## Point defects in crystals that contain antimony: calculated change in volume per atom, density of states near the Fermi level and substitution energy

What follows is a table of 10 point defects in crystals that contain antimony with their change in volume per atom, density of states near the Fermi level and substitution energy, each value calculated with PBEsol in VASP.

| crystal | crystal structure | defect | change in volume (%) | DOS within 0.4 eV of the Fermi level (states/eV per atom) | substitution energy (eV) |
|---|---|---|---|---|---|
| Zr2CuSb3 | P-4m2 | Sn-doped, cell of 24 atoms | 0.2 | 0.6 | 0.658 |
| MnAuSb | half-Heusler | Cr-doped, cell of 24 atoms | 0.2 | 0.5 | 0.310 |
| Ti4AlSbC2 | P-6m2 | Ga-doped, cell of 32 atoms | -0.3 | 0.5 | -0.247 |
| PtSb2 | Pa-3 | Ir-doped, cell of 24 atoms | -0.4 | 0.2 | 0.475 |
| MgAgSb | I-4m2 | Se-doped, +1.2% biaxial strain in the (001) plane, cell of 24 atoms | -0.5 | 0.2 | -0.010 |
| CoSbS | Pmn2_1 | Nb-doped, cell of 24 atoms | -0.6 | 0.2 | 0.668 |
| Mg4AlSb | R-3m | Ag-doped, cell of 24 atoms | -1.0 | 0.2 | 0.009 |
| Ti4Sb3 | I-43d | Ga-doped, cell of 28 atoms | -1.3 | 0.9 | 0.232 |
| BiSb3 | R3m | Ga-doped, cell of 28 atoms | -1.4 | 0.3 | 0.253 |
| AuSb2 | Pa-3 | Cu-doped, cell of 24 atoms | -1.6 | 0.4 | 0.393 |

I looked for a link between the density of states near the Fermi level and the change in volume per atom, but within this table there is none that stands out.